### Nitrogen-doped crystals that contain phosphorus: substitution energy and gap between filled and empty levels

The table lists substitution energy and gap between filled and empty levels for 10 nitrogen-doped crystals that contain phosphorus. All values were obtained from PBEsol calculations in VASP 6.6.1.

| crystal | crystal structure | defect | substitution energy (eV) | gap between filled and empty levels (eV) |
|---|---|---|---|---|
| GaAlP2 | P-4m2 | N-doped, cell of 32 atoms | -0.02 | 1.13 |
| Al2AsP | R3m | N-doped, cell of 28 atoms | -0.30 | 1.03 |
| AlGa2InP4 | P-4m2 | N-doped, cell of 32 atoms | 0.26 | 0.72 |
| CdGeP2 | I-42d | N-doped, cell of 32 atoms | 0.79 | 0.54 |
| AlIn5As2P4 | Cm | N-doped, cell of 36 atoms | 0.79 | 0.20 |
| GaInSbP | P3m1 | N-doped, cell of 32 atoms | 1.09 | 0.00 |
| ZnGaPS | R3m | N-doped, cell of 28 atoms | 2.32 | 0.00 |
| Ga5As3P2 | R3m | N-doped, cell of 40 atoms | 1.22 | 0.00 |
| Al3In5Sb6P2 | Pm | N-doped, cell of 32 atoms | 0.71 | 0.00 |
| Ga2InAsP2 | P3m1 | N-doped, cell of 24 atoms | 1.35 | 0.00 |

A higher substitution energy mostly goes with a smaller gap between filled and empty levels, though not in every case. For N-doped CdGeP2 and N-doped Al3In5Sb6P2, the trend is reversed: 0.79 eV against 0.71 eV in substitution energy, but 0.54 eV against 0.00 eV in gap between filled and empty levels, so the gap between filled and empty levels of N-doped CdGeP2 is larger. A mean gap between filled and empty levels of 0.62 eV is found for the 5 crystals that contain aluminium. The remaining crystals average 0.11 eV. Defect energies are for neutral defects, with atoms exchanged with the pure elements.